Calculated values: band gaps of crystals of three elements

For 7 crystals of three elements, the table gives the band gaps as calculated with PBEsol+U in ABINIT. The calculations use structures previously relaxed with r2SCAN. Mean atomic masses are taken from the formulas, not from the calculations.

```
crystal                    mean atomic mass (u)  band gap (eV)
CrPbO3 (cubic perovskite)                 61.44            0.0
MnNF (Pmn2_1)                             29.31            0.6
TiWO4 (I-4m2)                             49.28            0.0
Sr2TiO4 (I4/mmm)                          41.01            2.3
HfPbO3 (cubic perovskite)                 86.74            2.4
Y2Ti2O7 (C2/m)                            35.05            4.2
Sr2HfO4 (I4/mmm)                          59.68            3.6
```

For these crystals, mean atomic mass and band gap are not clearly related.